Collected below are the ionisation energy, band gap and electron affinity of 6 sheets that contain phosphorus, obtained from r2SCAN+D3(BJ) calculations carried out with VASP 6.6.1. Geometries were taken from an earlier relaxation with PBE+D3(BJ).

```
crystal,form,ionisation energy (eV),band gap (eV),electron affinity (eV)
AsP,3 layers,4.5,0.2,4.26
SiP2,3 layers,5.3,1.1,4.22
P2Se3,3 layers,5.5,1.8,3.69
Ge2AsP,single layer,5.6,1.9,3.79
AlB3P2N2,single layer,5.5,1.9,3.52
ZnPS3,3 layers,6.3,2.6,3.64
```

No crystal in the table exceeds AsP in electron affinity (4.26 eV), and none falls below AlB3P2N2 (3.52 eV). Crystals with a larger band gap tend to have a smaller electron affinity. The tendency is not without exceptions. Thus Ge2AsP has a larger band gap than P2Se3 (1.9 eV against 1.8 eV), yet its electron affinity is larger: 3.79 eV compared with 3.69 eV.